### Computed density of states near the Fermi level, formation energy and mean nearest-neighbour distance of crystals that contain tantalum

We calculate the density of states near the Fermi level, formation energy and mean nearest-neighbour distance of 9 crystals that contain tantalum with PBEsol in GPAW and collect the values in the table below. Unlike the other columns, the mean atomic mass follows directly from the formula.

```
crystal    structure  DOS within 0.2 eV of the Fermi level (states/eV per atom)  mean atomic mass (u)  formation energy (eV/atom)  mean nearest-neighbour distance (Å)
Ta3Nb3Sn2        R32                                                       1.28                   132                     -0.1605                                 2.70
Ta3Ru3P2          Pm                                                       0.41                   114                     -0.3527                                 2.44
Ta2VMoC4        C2/m                                                       0.38                    70                     -0.4293                                 2.15
TiTaPtRu        Pmmm                                                       0.98                   131                     -0.5620                                 2.72
TaSiAs        P4/nmm                                                       0.25                    95                     -0.5863                                 2.60
BaTaTe3     P6_3/mmc                                                       0.43                   140                     -0.8156                                 2.98
TaNb2CN2       P-6m2                                                       0.41                    68                     -1.0088                                 2.21
ScTaP2         P-3m1                                                       0.32                    72                     -1.1283                                 2.53
Ba2TaIrO6     P4/mmm                                                       0.27                    74                     -2.3873                                 2.16
```

BaTaTe3 has the largest mean nearest-neighbour distance in the table, 2.98 Å, and Ta2VMoC4 the smallest, 2.15 Å. In most pairs of crystals, the one with the higher mean atomic mass also has the larger mean nearest-neighbour distance. Ta3Nb3Sn2 breaks the pattern relative to TiTaPtRu. Its mean atomic mass is higher (132 u against 131 u), and still its mean nearest-neighbour distance is smaller (2.70 Å against 2.72 Å).